**Crystals of space group P3m1: formation energy and density**

This file covers 13 crystals of space group P3m1. Their formation energy and density are results of calculations with SevenNet-0+D3(BJ) in SevenNet, not measured values. The column of mean atomic mass is computed from composition, not from the calculations.

```
crystal,formation energy (eV/atom),density (g/cm³),mean atomic mass (u)
Bi5AsTe3Se3,-0.221,8.0,145.0
Ga7InTe8,-0.307,5.5,101.5
In4Te2SeS,-0.376,5.4,103.2
Ga3InTe2Se2,-0.408,5.4,92.1
Ga4Te2SeS,-0.440,5.1,80.6
YScAlN3,-1.654,5.0,33.8
ZrTiSe2S2,-1.361,4.8,60.2
MgZn2O3,-1.904,4.7,33.8
LiSbO2,-1.474,4.6,40.2
ScGaN2,-1.127,4.6,35.7
Al4Te2SeS,-0.484,3.8,59.3
Al2AsP,-0.501,3.1,40.0
KLiS2,-0.971,1.9,27.5
```

The formation energy ranges from −1.904 eV/atom for MgZn2O3 to −0.221 eV/atom for Bi5AsTe3Se3. The mean atomic mass and the formation energy broadly increase together: where the mean atomic mass is higher, the formation energy is usually higher. ZrTiSe2S2 and Al2AsP run against the tendency: with a mean atomic mass of 60.2 u against 40.0 u, ZrTiSe2S2 has the higher mean atomic mass, whereas its formation energy, −1.361 eV/atom against −0.501 eV/atom, is lower. LiSbO2 and Al2AsP differ little in the mean atomic mass, at 40.2 u and 40.0 u, but their formation energy, −1.474 eV/atom and −0.501 eV/atom, is distinctly different.